Band gaps across crystals of space group Imm2 that contain arsenic

The table below collects the band gaps for 6 crystals of space group Imm2 that contain arsenic, computed with LMBJ in VASP 6.6.1. These calculations start from structures relaxed earlier with another method, namely r2SCAN. As for the mean atomic mass, that's read straight off the formula rather than computed.

\begin{tabular}{lrr}
\hline
crystal & mean atomic mass (u) & band gap (eV) \\
\hline
AlGaInAs3 & 72.72 & 1.360 \\
AlGa2Sb2As & 80.81 & 1.251 \\
AlGa2AsP2 & 50.55 & 2.273 \\
Al3Sb2As & 66.56 & 1.597 \\
Ga3Sb2As & 87.94 & 0.749 \\
In3Sb2As & 110.48 & 0.195 \\
\hline
\end{tabular}

Here the ranking by mean atomic mass is the ranking by band gap turned upside down, crystal for crystal. If we look down the band gap column, AlGa2AsP2 has the largest band gap, 2.273 eV, while In3Sb2As has the smallest band gap, 0.195 eV. Here is a group trend. Moving one element down its column of the periodic table, the band gap drops each time: Al3Sb2As 1.597 eV, Ga3Sb2As 0.749 eV, In3Sb2As 0.195 eV.